# Formation energy and effective electron mass in a set of crystals that contain aluminium

We list 8 crystals that contain aluminium in the table below. Each row shows the formation energy and effective electron mass of one crystal. These values were computed with PBEsol in the unnamed plane-wave code.

| crystal | structure | formation energy (eV/atom) | electron mass (mₑ) |
|---|---|---|---|
| Al3In2As4P | Imm2 | −0.348 | 0.08 |
| Al2GaIn3N6 | P31m | −0.487 | 0.12 |
| NaMgAlSe3 | C2/c | −0.872 | 0.17 |
| ScAlGa4In2O12 | P1 | −2.107 | 0.26 |
| AlGaCu2O4 | P2/c | −1.740 | 0.57 |
| LuAl2GaO6 | C2/m | −2.828 | 0.37 |
| AlGaHgSe4 | I-4 | −0.578 | 0.14 |
| AlGa2As3 | Pm | −0.355 | 0.05 |

- In most cases, the crystal with the larger effective electron mass has the lower formation energy.
- Al3In2As4P and AlGa2As3 go against this tendency. The effective electron mass of Al3In2As4P is larger, at 0.08 mₑ against 0.05 mₑ. Yet its formation energy is higher, at −0.348 eV/atom against −0.355 eV/atom.
- The highest formation energy belongs to Al3In2As4P. The lowest formation energy belongs to LuAl2GaO6.
- The 3 crystals that contain oxygen have a mean formation energy of −2.225 eV/atom. The remaining crystals have a mean of −0.528 eV/atom.